A table of crystals of three elements with their birefringence and Debye temperature

The table lists 6 crystals of three elements with their birefringence and Debye temperature, calculated with PBEsol in the unnamed plane-wave code.

```
crystal,"birefringence, extraordinary less ordinary index",elastic Debye temperature (K)
Cs3NbO8 (I-42m),-0.0049,199
ThCs2F6 (P-62m),0.0271,214
Hf3Si3N8 (P-6),0.0651,350
TiSiO4 (F-43m),0.0000,456
MgZnF4 (I4_1md),0.0217,480
MgSiO3 (R3c),0.0060,991
```

Of all entries, MgSiO3 has the highest Debye temperature (991 K) and Cs3NbO8 has the lowest (199 K). Sorting the crystals by Debye temperature gives no clear pattern in their birefringence. Averaged over the 3 crystals that contain silicon, the Debye temperature is 599 K. For the remaining crystals the mean is 298 K.